Here we look at 8 crystals with the half-Heusler structure. The table shows their density, volume per atom and formation energy. We calculated these values with SevenNet-0, using SevenNet. One column is different from the others. The mean atomic mass comes from the formula, not from the calculations.

| crystal | density (g/cm³) | volume per atom (Å³) | formation energy (eV/atom) | mean atomic mass (u) |
|---|---|---|---|---|
| NaLiO | 2.2 | 11.62 | −1.4217 | 15.31 |
| MnNiAs | 7.2 | 14.47 | −0.2194 | 62.85 |
| InAgO | 8.1 | 16.36 | −0.1258 | 79.56 |
| KInRh | 5.4 | 26.52 | 0.2539 | 85.61 |
| TaNiSi | 10.0 | 14.89 | −0.4213 | 89.24 |
| MnPtSb | 10.2 | 20.19 | −0.3843 | 123.93 |
| LuCdSn | 8.4 | 26.91 | −0.2826 | 135.36 |
| LuAuSn | 11.0 | 24.60 | −0.8324 | 163.55 |

Now compare the mean atomic mass with the volume per atom. Crystals with a higher mean atomic mass mostly have a larger volume per atom as well. This is a tendency, not a strict rule. The trend has exceptions, and MnPtSb and KInRh are one example. MnPtSb has a higher mean atomic mass than KInRh (123.93 u versus 85.61 u). Still, the volume per atom of MnPtSb is smaller (20.19 Å³ versus 26.52 Å³). Which crystal has the largest volume per atom? The answer is LuCdSn, with 26.91 Å³. The smallest volume per atom is found for NaLiO, with 11.62 Å³.